Band gap, ionisation energy and electron affinity across a set of sheets that contain oxygen

This section looks at 11 sheets that contain oxygen. For each of them, the band gap, ionisation energy and electron affinity were calculated with LDA, using GPAW 26.7.0. For the relaxation of the crystal structures, r2SCAN+D3(BJ) was used, a different method from the one behind these values.

```
crystal       form  band gap (eV)  ionisation energy (eV)  electron affinity (eV)
ZnCdH4O4  2 layers           2.04                    4.21                     2.2
MgH2O2    2 layers           3.40                    4.58                     1.2
CaH2O2    3 layers           3.98                    5.07                     1.1
Bi2S2O    2 layers           0.61                    5.25                     4.6
AlHO2     4 layers           5.12                    5.86                     0.7
AgNO2     3 layers           0.74                    6.65                     5.9
PtO2      2 layers           1.40                    7.41                     6.0
AlClO     2 layers           5.74                    7.99                     2.3
CdMoTeO6  2 layers           2.88                    8.14                     5.3
AsPO4     2 layers           4.17                    9.00                     4.8
TeSeO6    2 layers           2.41                    9.25                     6.8
```

The ionisation energy ranges from 4.21 eV for ZnCdH4O4 up to 9.25 eV for TeSeO6. On the whole, the ionisation energy tends to be higher where the electron affinity is larger.

ZnCdH4O4 departs from this tendency: its electron affinity is larger than that of AlHO2 (2.2 eV against 0.7 eV), yet its ionisation energy is lower (4.21 eV against 5.86 eV). The same kind of deviation appears for PtO2 and AsPO4. The electron affinity of PtO2 is larger (6.0 eV against 4.8 eV), while its ionisation energy, 7.41 eV, is lower than the value of 9.00 eV for AsPO4. The 4 crystals that contain hydrogen have a mean ionisation energy of 4.93 eV, while the others have a mean ionisation energy of 7.67 eV.